# Band gap and effective hole mass of crystals that contain scandium

The table holds calculated band gap and effective hole mass for 16 crystals that contain scandium. The method was AM05, and the program was VASP. Structure relaxation was done earlier, with PBEsol. The mean atomic mass does not come from the calculations. It is found from the formula alone.

| crystal | structure | band gap (eV) | hole mass (mₑ) | mean atomic mass (u) |
|---|---|---|---|---|
| Y2ScGaN4 | R-3m | 0.5 | 0.556 | 43.56 |
| ScAlGa4In2Se12 | P1 | 0.6 | 0.795 | 76.41 |
| Sc4InN5 | I4/m | 0.9 | 0.439 | 36.47 |
| YScGaInN4 | R3m | 0.9 | 0.615 | 46.80 |
| ScGaIn2N4 | R-3m | 1.2 | 0.451 | 50.04 |
| KScSn2O6 | P4/mmm | 1.6 | 1.434 | 41.75 |
| ScZnInO4 | R3m | 1.9 | 1.922 | 41.31 |
| ScAl2GaN4 | P3m1 | 2.9 | 0.793 | 28.08 |
| ScAl2N3 | P3m1 | 3.0 | 1.887 | 23.49 |
| Sr2ScNbO6 | I4/m | 3.1 | 2.192 | 40.91 |
| ScInSi2O7 | C2/c | 3.7 | 2.721 | 29.81 |
| ScInSi2O7 | C2/m | 3.7 | 2.761 | 29.81 |
| LaSc2GaO6 | R3 | 4.4 | 1.764 | 39.45 |
| ScAlO3 | R3c | 4.7 | 1.078 | 23.99 |
| ScAl2GaO6 | R3 | 4.7 | 1.633 | 26.46 |
| LuScSi2O7 | C2 | 4.8 | 2.598 | 35.28 |

ScInSi2O7 (C2/m) has the largest effective hole mass in the table, 2.761 mₑ. The smallest effective hole mass belongs to Sc4InN5, with 0.439 mₑ. The effective hole mass and the band gap mostly rise together. A crystal with a larger effective hole mass usually has a larger band gap.

Not every pair follows the trend. Take ScZnInO4 and ScAlO3, with an effective hole mass of 1.922 mₑ and 1.078 mₑ. The band gap values are 1.9 eV and 4.7 eV. So the band gap of ScZnInO4 is smaller, against the trend. 3 crystals in the table contain silicon. Their mean effective hole mass is 2.693 mₑ. The other crystals have a mean effective hole mass of 1.197 mₑ. ScAlGa4In2Se12 and ScAl2GaN4 have nearly the same effective hole mass, 0.795 mₑ and 0.793 mₑ. Their band gap differs clearly: 0.6 eV against 2.9 eV.